We ran TASK calculations in GPAW for 14 crystals that contain nitrogen. The table shows the resulting minimum direct gap, effective electron mass and effective hole mass. Before these calculations, the structures were relaxed with a different method, r2SCAN. The column with mean atomic mass is not a result of the calculations. It follows directly from the formula.

| crystal | minimum direct gap (eV) | mean atomic mass (u) | electron mass (mₑ) | hole mass (mₑ) |
|---|---|---|---|---|
| InN (wurtzite) | 0.47 | 64 | 0.05 | 0.221 |
| In2BN3 (P6_3mc) | 1.07 | 47 | 0.14 | 0.320 |
| YGaIn2N4 (Pm) | 1.61 | 56 | 0.17 | 1.922 |
| GaN (wurtzite) | 3.09 | 42 | 0.20 | 0.428 |
| Cd2SiGeN4 (I-4) | 2.58 | 48 | 0.24 | 1.068 |
| AlN (wurtzite) | 5.87 | 20 | 0.32 | 0.716 |
| YSc2InN4 (P4mm) | 1.25 | 44 | 0.35 | 0.429 |
| Sc2BN3 (P6_3mc) | 3.16 | 24 | 0.35 | 3.436 |
| BN (zinc blende) | 10.37 | 12 | 0.36 | 0.275 |
| ScN (P6_3/mmc) | 2.06 | 29 | 0.44 | 0.355 |
| Al2BN3 (P6_3mc) | 5.82 | 18 | 0.46 | 0.756 |
| HfZnN2 (R-3m) | 3.48 | 68 | 0.55 | 0.577 |
| LiCNO (R3m) | 7.48 | 12 | 2.07 | 2.318 |
| Ca2H3NO6 (P-62m) | 4.42 | 16 | 2.57 | 4.308 |

Of all crystals in the table, Ca2H3NO6 has the largest effective electron mass (2.57 mₑ). InN has the smallest effective electron mass (0.05 mₑ). Compare the minimum direct gap and effective electron mass columns. Mostly, where the minimum direct gap is larger, the effective electron mass is larger too.

Not all crystals follow it. AlN has a larger minimum direct gap than ScN, 5.87 eV versus 2.06 eV. Its effective electron mass, however, is smaller: 0.32 mₑ versus 0.44 mₑ. In the series AlN 0.32 mₑ, GaN 0.20 mₑ, InN 0.05 mₑ, one element is replaced by the next one down its group. Each time, the effective electron mass decreases.